### Computed band gaps for crystals that contain zirconium

Using GPAW 26.7.0 at the HSE06@PBE level, we obtained the band gaps of 16 crystals that contain zirconium, as listed below. All calculations were performed on structures relaxed beforehand with PBEsol. From the formula alone, the mean atomic mass is fixed, so it is not a computed result.

| crystal | structure | mean atomic mass (u) | band gap (eV) |
|---|---|---|---|
| ZrHfPd2Sn2 | P-4m2 | 120 | 0.487 |
| SrZrO2 | R3m | 53 | 0.942 |
| MgZrN2 | Ima2 | 36 | 1.182 |
| ZrTeO5 | Amm2 | 43 | 1.544 |
| Zr2SN2 | Immm | 49 | 2.992 |
| PbZrO3 | cubic perovskite | 69 | 3.498 |
| ZrSnPb2O6 | Fm-3m | 72 | 3.675 |
| ZrSi3Ge2N8 | Pm | 31 | 3.912 |
| ZrSiGeSnO8 | I-4 | 37 | 4.532 |
| Ca2ZrPbO6 | Fm-3m | 47 | 4.567 |
| Ba8ZrHfO12 | R-3 | 71 | 4.675 |
| BaSrZrHfO6 | P4/mmm | 59 | 5.237 |
| BaCaZrHfO6 | Pmmm | 54 | 5.261 |
| BaSrZrHfO6 | R-3m | 59 | 5.277 |
| ZrZnO3 | R3c | 41 | 5.593 |
| ZrHfO4 | Pmma | 56 | 5.998 |

For these crystals, knowing the mean atomic mass gives little indication of the band gap. Among the crystals listed, the largest band gap is found for ZrHfO4, at 5.998 eV, while ZrHfPd2Sn2 has the smallest, at 0.487 eV. Of the crystals in the table, 12 contain oxygen. Their mean band gap is 4.233 eV, whereas that of the others is 2.143 eV.